Effective hole mass and ionisation energy of single layers

This table gives effective hole mass and ionisation energy for 6 single layers. Calculations done in SIESTA 5.4.2 at the PBEsol+D3 level.

| crystal | hole mass (mₑ) | ionisation energy (eV) |
|---|---|---|
| HgPbSe2 | 0.158 | 6.02 |
| MgH2O2 | 1.076 | 4.50 |
| LiIO4 | 2.497 | 8.40 |
| InSe | 4.499 | 6.02 |
| MgPb3I8 | 1.422 | 6.16 |
| SnS2 | 0.435 | 6.67 |

Checked effective hole mass against ionisation energy. No clear relation in this set. Ionisation energy runs from 4.50 eV for MgH2O2 up to 8.40 eV for LiIO4.